# Mean nearest-neighbour distance and ionisation energy of films that contain sulfur from calculation

For 10 films that contain sulfur, the mean nearest-neighbour distance and ionisation energy given in the table were obtained from r2SCAN+D3(BJ) calculations performed with the unnamed code.

| crystal | crystal structure | film | mean nearest-neighbour distance (Å) | ionisation energy (eV) |
|---|---|---|---|---|
| ZrSO(100) | P4/nmm | 3.6 Å | 2.262 | 6.69 |
| Ca2SF2(11-20) | P-3m1 | 9.7 Å | 2.377 | 4.77 |
| ZnCdSeS(11-20) | R3m | 12.0 Å | 2.396 | 5.91 |
| Sc4Se2SO3(100) | C2 | 4.4 Å | 2.167 | 5.60 |
| Zn2SeS(11-20) | P3m1 | 3.9 Å | 2.279 | 6.41 |
| ZnCd2Se2S(100) | I-4m2 | 6.3 Å | 2.466 | 5.83 |
| KYS2(11-20) | R-3m | 10.1 Å | 2.779 | 4.65 |
| BaTiS4(001) | C2/c | 13.9 Å | 2.315 | 5.41 |
| Mg2SnS3(10-10) | P-3m1 | 13.1 Å | 2.490 | 4.20 |
| Si5S2O8(10-10) | – | 7 Å, S at the surface | 1.677 | 6.91 |

The largest mean nearest-neighbour distance in the table is found for KYS2(11-20), at 2.779 Å, and the smallest for Si5S2O8(10-10), at 1.677 Å. Across the table, the mean nearest-neighbour distance generally runs opposite to the ionisation energy: where the ionisation energy is higher, the mean nearest-neighbour distance is usually smaller. Not all pairs follow the trend. For ZnCdSeS(11-20), the ionisation energy is higher than for Sc4Se2SO3(100) (5.91 eV against 5.60 eV), while the mean nearest-neighbour distance of ZnCdSeS(11-20) (2.396 Å) is larger than that of Sc4Se2SO3(100) (2.167 Å).